**Band gaps for a set of crystals that contain tin**

We report calculated band gaps for 14 crystals that contain tin. Calculations used WC in PySCF. Geometries were taken from a preceding PBE relaxation. Unlike the other columns, the mean atomic mass follows from the chemical formula rather than from calculation.

| crystal | band gap (eV) | mean atomic mass (u) |
|---|---|---|
| Ir5Sn7 (I4mm) | 0.000 | 149 |
| Cu3Sn (P6_3/mmc) | 0.000 | 77 |
| GeSn (zinc blende) | 0.000 | 96 |
| SiSn (CsCl type) | 0.000 | 73 |
| SiGe2Sn (P3m1) | 0.000 | 73 |
| SiGe2Sn (P-4m2) | 0.000 | 73 |
| Si6GeSn (P-42m) | 0.146 | 45 |
| Si3Ge4Sn (P-43m) | 0.220 | 62 |
| SiSn3O8 (Cmmm) | 0.749 | 43 |
| SiSn3O8 (Immm) | 0.943 | 43 |
| HfSnO4 (P-4m2) | 1.695 | 60 |
| TiSnPb2O6 (Pmm2) | 1.807 | 68 |
| Cs2SnCl6 (Fm-3m) | 2.583 | 66 |
| Sr2TiSnO6 (Fm-3m) | 3.008 | 44 |

For the subset of 5 crystals that contain oxygen, the mean band gap is 1.640 eV. For the remaining crystals it is 0.328 eV. Crystals with a larger band gap tend to have a lower mean atomic mass. TiSnPb2O6 deviates from this trend: its band gap (1.807 eV) exceeds that of Si6GeSn (0.146 eV), yet its mean atomic mass (68 u) is higher than that of Si6GeSn (45 u). Another exception concerns Cs2SnCl6 and SiSn3O8 (Cmmm). Although Cs2SnCl6 has the larger band gap of the two (2.583 eV against 0.749 eV), the mean atomic mass of Cs2SnCl6 is higher (66 u against 43 u).